Electron affinity and band gap across films that contain fluorine

The following table gathers the electron affinity and band gap of 13 films that contain fluorine. All values come from calculations with PBE, carried out in VASP.

| crystal | crystal structure | film | electron affinity (eV) | band gap (eV) |
|---|---|---|---|---|
| CsBiF6(11-20) | R-3 | 4.1 Å | 6.19 | 3.17 |
| Cd3Br4F2(100) | I4/mmm | 16.2 Å | 5.37 | 1.78 |
| AlFeF5(100) | Immm | 3.6 Å | 4.97 | 0.58 |
| LiAgF2(100) | Pmn2_1 | 6.3 Å | 4.52 | 1.80 |
| Al4As3F3(010) | Cm | 7.9 Å | 3.79 | 1.87 |
| Sr2ZnCdP2F2(100) | – | 8 Å, Cd at the surface | 3.04 | 0.47 |
| HfNF(001) | P-1 | 10.6 Å | 2.97 | 2.25 |
| Na2BrF(110) | P4/mmm | 8.4 Å | 2.10 | 4.39 |
| KCaCO3F(11-20) | P-6m2 | 7.7 Å | 1.89 | 3.79 |
| SrPbF4(11-20) | R-3m | 4.2 Å | 1.55 | 5.18 |
| CsNaF2(11-20) | R-3m | 9.5 Å | 0.96 | 4.43 |
| CsRbF2(11-20) | R-3m | 4.2 Å | 0.96 | 4.43 |
| KF(001) | – | 14 Å, K at the surface | 0.80 | 5.16 |

The band gap ranges from 0.47 eV for Sr2ZnCdP2F2(100) up to 5.18 eV for SrPbF4(11-20). In most cases, a crystal with a larger band gap has a smaller electron affinity, though this should be read as a tendency rather than a strict rule. CsBiF6(11-20) is one case that doesn't fit. Its band gap of 3.17 eV is larger than the 0.47 eV of Sr2ZnCdP2F2(100). Its electron affinity of 6.19 eV is larger than the 3.04 eV of Sr2ZnCdP2F2(100).